**Calculated lattice parameter b, bulk modulus, Young's modulus and minimum optical phonon frequency of crystals of space group P2_1/m that contain nitrogen**

The table lists the lattice parameter b, bulk modulus, Young's modulus and minimum optical phonon frequency of 6 crystals of space group P2_1/m that contain nitrogen, calculated with SevenNet-l3i5 in SevenNet 0.13.0.

| crystal | b (Å) | bulk modulus (GPa) | Young's modulus (GPa) | min. optical phonon at Γ (cm⁻¹) |
|---|---|---|---|---|
| BaCNClO | 4.516 | 29.5 | 35.39 | 50 |
| TaNb3N4 | 4.362 | 279.7 | 263.06 | 44 |
| Hf2GeN4 | 3.394 | 124.8 | 109.49 | 75 |
| GeSn2N4 | 3.357 | 121.9 | 109.07 | 63 |
| Ge2SnN4 | 3.226 | 145.5 | 136.30 | 75 |
| SiGeSnN4 | 3.154 | 160.8 | 149.36 | 77 |

In this set, SiGeSnN4 has the smallest lattice parameter b, 3.154 Å, and BaCNClO the largest, 4.516 Å. As a tendency, the minimum optical phonon frequency is lower for the crystals with a larger lattice parameter b. The tendency fails for BaCNClO and TaNb3N4. Although BaCNClO has the larger lattice parameter b, 4.516 Å against 4.362 Å, its minimum optical phonon frequency of 50 cm⁻¹ is higher than the 44 cm⁻¹ of TaNb3N4. Crystals that contain tin, 3 in this table, reach a mean lattice parameter b of 3.246 Å. The remaining crystals have a mean of 4.091 Å.